Formation energy, net spin moment per atom and band gap across crystals of space group Fm-3m

For 9 crystals of space group Fm-3m, I give the formation energy, net spin moment per atom and band gap below. These are calculated values, obtained with r2SCAN as implemented in GPAW.

\begin{tabular}{lrrr}
\hline
crystal & formation energy (eV/atom) & net moment per atom (μB) & band gap (eV) \\
\hline
Li6VCl8 & -1.9954 & 0.2 & 2.6 \\
CoPt7 & -0.0817 & 0.6 & 0.0 \\
Li6VBr8 & -1.7547 & 0.2 & 2.4 \\
Ba2CoWO6 & -2.5638 & 0.3 & 0.0 \\
Co7Pt & -0.0327 & 1.7 & 0.0 \\
Fe7Co & 0.0837 & 2.7 & 0.0 \\
Mg2FeF6 & -2.4419 & 0.5 & 0.0 \\
Mg2FeCl6 & -1.0615 & 0.5 & 0.0 \\
Fe7Cu & 0.1084 & 2.4 & 0.0 \\
\hline
\end{tabular}

On the whole, the formation energy follows the net spin moment per atom: a larger net spin moment per atom mostly comes with a higher formation energy. Compare Mg2FeF6 with Li6VBr8: Mg2FeF6 has the larger net spin moment per atom (0.5 μB versus 0.2 μB), but a formation energy (-2.4419 eV/atom) that is lower than that of Li6VBr8 (-1.7547 eV/atom).